Results for crystals of space group P6_3/mmc: elastic constant C13, bulk modulus, transverse speed of sound and shear modulus

The table below lists the elastic constant C13, bulk modulus, transverse speed of sound and shear modulus of 12 crystals of space group P6_3/mmc, as calculated with PET-OMAD-S in UPET.

| crystal | C13 (GPa) | bulk modulus (GPa) | transverse speed of sound (km/s) | shear modulus (GPa) |
|---|---|---|---|---|
| BaNa2 | 4.5 | 6.64 | 0.8 | 1.59 |
| KNa2 | 4.8 | 6.16 | 1.3 | 1.64 |
| Li3Bi | 2.5 | 23.92 | 2.0 | 19.23 |
| Li3Sb | 1.6 | 28.64 | 2.7 | 23.10 |
| BaAgSb | 22.7 | 40.81 | 2.0 | 26.47 |
| Li3As | 1.3 | 34.46 | 3.4 | 30.02 |
| AlInS3 | 48.3 | 82.41 | 2.8 | 30.24 |
| SrAuSb | 24.1 | 53.27 | 1.9 | 30.80 |
| LiZn3 | 31.4 | 65.79 | 2.4 | 35.20 |
| Sn2CS | 54.0 | 91.43 | 2.8 | 50.67 |
| LiO | 8.9 | 77.22 | 4.8 | 54.30 |
| TiAl3C3 | 81.2 | 174.45 | 5.9 | 124.37 |

The data indicate that bulk modulus and elastic constant C13 tend to increase together. A higher bulk modulus is mostly accompanied by a higher elastic constant C13. This does not hold for Li3As and KNa2. The bulk modulus is 34.46 GPa for Li3As and 6.16 GPa for KNa2, whereas the elastic constant C13 is 1.3 GPa for Li3As and 4.8 GPa for KNa2, so that the elastic constant C13 of Li3As is lower. A further exception concerns Li3Sb and BaNa2: Li3Sb has the higher bulk modulus (28.64 GPa against 6.64 GPa), yet its elastic constant C13 (1.6 GPa) is lower than that of BaNa2 (4.5 GPa).